This page collects calculated layer spacing and energy above the bulk for 8 sheets that contain gallium. The calculations used PBE+D3(BJ) in GPAW.

```
crystal           form  layer spacing (Å)  energy above the bulk (J/m²)
ScGaS3        3 layers              9.014                         0.612
Ga5InSe6      2 layers              8.026                         0.306
GaTeCl        3 layers              7.166                         0.270
GaInTeSe      4 layers              8.265                         0.336
Ga3In3Se4S2   2 layers              8.095                         0.310
Ga2In4Se5S    2 layers              8.174                         0.322
Ga3In3Te2Se4  2 layers              8.270                         0.328
GaTlTeSe      4 layers              8.185                         0.469
```

The energy above the bulk tends to follow the layer spacing. Higher values of one mostly come with higher values of the other. The tendency does not hold for Ga3In3Te2Se4 compared with GaTlTeSe. Ga3In3Te2Se4 has the larger layer spacing, 8.270 Å against 8.185 Å. Its energy above the bulk of 0.328 J/m² is still lower than the 0.469 J/m² of GaTlTeSe. Among the entries, 5 contain indium. Their energy above the bulk averages 0.320 J/m², while the other crystals average 0.450 J/m².